**Band gaps for crystals of space group Fm-3m that contain oxygen, as calculated**

For 8 crystals of space group Fm-3m that contain oxygen, the table gives the band gaps. These are calculated values, obtained with r2SCAN in VASP. Before these calculations, the structures were relaxed with a different method, PBE. We include the mean atomic mass for reference. It comes from the chemical formula, not from the calculations.

| crystal | mean atomic mass (u) | band gap (eV) |
|---|---|---|
| TaPb2SbO6 | 81.31 | 0.2 |
| Ba2TaBiO6 | 76.06 | 3.1 |
| Cs2AuPtO6 | 75.39 | 0.0 |
| CaLaBi2O6 | 69.29 | 0.0 |
| BaSrHf2O6 | 67.79 | 4.2 |
| BaSrZr2O6 | 50.34 | 3.7 |
| BaSrTi2O6 | 41.67 | 2.1 |
| CaLaFe2O6 | 38.67 | 0.0 |

For these crystals, the mean atomic mass does not rise or fall in any regular way with the band gap. The series BaSrTi2O6 2.1 eV, BaSrZr2O6 3.7 eV, BaSrHf2O6 4.2 eV differs in one element only, taken from successive rows of one group. The band gap rises at every step.